Volume per atom and density of crystals that contain tin

Table 1 lists the volume per atom and density of 9 crystals that contain tin, calculated at the PBEsol level with GPAW. Mean atomic masses were taken from the formulas and are not results of the calculations.

```
crystal    structure  mean atomic mass (u)  volume per atom (Å³)  density (g/cm³)
AuSn2         I4/mmm                 144.8                  22.9           10.507
SiSn5           P3m1                 103.6                  32.0            5.380
WSnSe4          Imma                 103.1                  25.4            6.737
InNi2Sn      Heusler                  87.7                  15.1            9.653
SrSnS3           R3m                  60.5                  23.4            4.298
Ag3AuSn4        P2/m                 124.4                  22.4            9.217
HgSnS2        P4/mmm                  95.9                  21.8            7.312
SiSnSe2S2         P1                  61.5                  26.4            3.869
Si2Sn3            Cm                  82.5                  28.4            4.822
```

Crystals with a higher density tend to have a smaller volume per atom. Exceptions do occur. AuSn2 has a higher density than HgSnS2 (10.507 g/cm³ against 7.312 g/cm³), yet its volume per atom is larger (22.9 Å³ against 21.8 Å³). AuSn2 is denser than HgSnS2 even though its volume per atom is larger. The reason is the mean atomic mass, 144.8 u for AuSn2 against 95.9 u for HgSnS2, which enters the density directly as mean mass divided by volume per atom. Among the crystals listed, the largest volume per atom is found for SiSn5, at 32.0 Å³, while InNi2Sn has the smallest, at 15.1 Å³. Of the crystals in the table, 3 contain silicon. Their mean volume per atom is 28.9 Å³, whereas that of the others is 21.8 Å³.